## A computational survey of density and mean nearest-neighbour distance in crystals of two elements

Calculated values of the density and mean nearest-neighbour distance are presented for 10 crystals of two elements. The calculations were carried out with MACE at the MACE-MPA-0+D3(BJ) level. Unlike the other columns, the mean atomic mass is determined by the formula and not by calculation.

```
crystal,structure,density (g/cm³),mean nearest-neighbour distance (Å),mean atomic mass (u)
SiO2,P6_422,2.41,1.62,20
AlN,P6_3/mmc,3.52,1.89,20
HfO2,P4_2/nmc,10.57,2.06,70
SnO,Pmn2_1,5.90,2.15,67
CaO,rock salt,3.40,2.39,28
SiSn,Imm2,4.60,2.52,73
CdCl2,Ibam,3.65,2.52,61
SrSi2,P4_132,3.55,2.65,48
In2Te3,P6_1,5.94,2.81,122
BiSe,P-3m1,8.15,2.93,144
```

On the whole, the data show a positive tendency, with a higher mean atomic mass mostly found alongside a larger mean nearest-neighbour distance. Comparing SrSi2 with HfO2 illustrates a departure from the trend. With a mean nearest-neighbour distance of 2.65 Å against 2.06 Å, SrSi2 might be expected to follow the pattern, yet its mean atomic mass of 48 u is lower than the 70 u found for HfO2. Of the crystals considered, BiSe has the largest mean nearest-neighbour distance, at 2.93 Å, whereas SiO2 has the smallest, at 1.62 Å.